Crystals of space group Pnma: band gap, formation energy and effective electron mass

Below are 12 crystals of space group Pnma with their band gap, formation energy and effective electron mass, all computed at the r2SCAN level using VASP 6.6.1.

```
crystal  band gap (eV)  formation energy (eV/atom)  electron mass (mₑ)
CsBaBr3          5.017                      −2.450                 0.4
Cs2PO3F          5.287                      −2.641                 0.4
CaInBr3          2.842                      −1.804                 0.6
GaPbBO4          3.640                      −2.122                 0.8
MgInBr3          2.270                      −1.442                 0.5
Ag3PO4           0.590                      −1.252                 0.4
BaZrS3           1.354                      −2.148                 0.3
Na3PO4           4.528                      −2.408                 0.5
CsSnBr3          2.804                      −1.471                 0.6
CaCo2O4          1.217                      −1.935                 1.9
TlAgTe           0.887                      −0.264                 0.2
InCdBr3          2.474                      −1.050                 0.7
```

As the formation energy rises, the band gap mostly drops, though not in every case. Despite a formation energy of −1.804 eV/atom, higher than the −2.148 eV/atom of BaZrS3, CaInBr3 has a band gap of 2.842 eV, which is larger than the 1.354 eV of BaZrS3. Of all entries, TlAgTe has the highest formation energy, at −0.264 eV/atom, and Cs2PO3F the lowest, at −2.641 eV/atom.